Below are 13 point defects in crystals that contain oxygen. Their defect formation energy and gap between filled and empty levels come from r2SCAN+D3(BJ) calculations carried out in GPAW.

| crystal | crystal structure | defect | defect formation energy (eV) | gap between filled and empty levels (eV) |
|---|---|---|---|---|
| As3H5O10 | P-1 | O vacancy (site 2 of 5), cell of 35 atoms | 2.74 | 4.390 |
| Bi2SeO5 | Aem2 | Xe interstitial, cell of 33 atoms | 3.68 | 3.065 |
| Hg2SO4 | P2/c | Hg vacancy, cell of 27 atoms | 2.39 | 2.086 |
| SbOF | Pnma | O vacancy, cell of 23 atoms | 4.24 | 1.889 |
| BiC2O3 | C2/m | O vacancy (1-fold site), cell of 35 atoms | 3.92 | 1.852 |
| MgSn3O4 | Pmm2 | Mg-on-Sn antisite (site 2 of 2), cell of 32 atoms | -2.10 | 0.976 |
| HgO | P3_121 | Hg interstitial, cell of 25 atoms | 3.80 | 0.161 |
| Al2CdSnO6 | P-3m1 | O vacancy (next to 3 Al), cell of 29 atoms | 6.91 | 0.155 |
| ZnCdH4O4 | P2/m | H vacancy (site 2 of 2), cell of 29 atoms | 2.66 | 0.134 |
| AgCNO | Cmcm | N vacancy, cell of 31 atoms | -0.81 | 0.080 |
| BiClO | P4/nmm | Cl vacancy, cell of 23 atoms | 3.84 | 0.000 |
| CdH2O2 | P-3m1 | Cd vacancy, cell of 29 atoms | 6.23 | 0.000 |
| AgNO2 | Imm2 | Ag vacancy, cell of 31 atoms | 0.95 | 0.000 |

The defect formation energy ranges from -2.10 eV for the Mg-on-Sn antisite in MgSn3O4 to 6.91 eV for the O vacancy in Al2CdSnO6. In this table, the defect formation energy and the gap between filled and empty levels show no clear relation. The 3 crystals that contain cadmium have a mean defect formation energy of 5.27 eV, the others one of 2.27 eV.

The defects are neutral, and their energies refer to atoms exchanged with the pure elements.